### Computed Fermi velocity and density of states near the Fermi level of crystals that contain nitrogen

The table lists 6 crystals that contain nitrogen with their Fermi velocity and density of states near the Fermi level, calculated with PW91 in SIESTA. Before these calculations, the crystal structures had been relaxed with r2SCAN.

```
crystal  structure  mean Fermi velocity (×10⁵ m/s)  DOS within 0.2 eV of the Fermi level (states/eV per atom)
TiMoN2        P3m1                           2.482                                                      0.445
HfMoN2       P-6m2                           4.445                                                      0.425
ZrMoN2       P-6m2                           4.396                                                      0.398
TiMoCN         R3m                           5.168                                                      0.392
HfMoCN         R3m                           5.138                                                      0.391
ZrMoCN         R3m                           4.799                                                      0.387
```

Among these crystals, TiMoN2 has the lowest Fermi velocity, 2.482 ×10⁵ m/s, while that of TiMoCN is highest, 5.168 ×10⁵ m/s. Crystals with a higher density of states near the Fermi level mostly have a lower Fermi velocity. The tendency does not hold for TiMoCN and ZrMoCN. Although TiMoCN has the higher density of states near the Fermi level, 0.392 states/eV per atom compared with 0.387 states/eV per atom, its Fermi velocity of 5.168 ×10⁵ m/s is higher than the 4.799 ×10⁵ m/s of ZrMoCN. Averaged over the 3 crystals that contain carbon, the Fermi velocity is 5.035 ×10⁵ m/s. For the remaining crystals the mean is 3.774 ×10⁵ m/s. Along TiMoCN 5.168 ×10⁵ m/s, ZrMoCN 4.799 ×10⁵ m/s, HfMoCN 5.138 ×10⁵ m/s, where one element is replaced by the next in its group, the Fermi velocity follows no steady direction.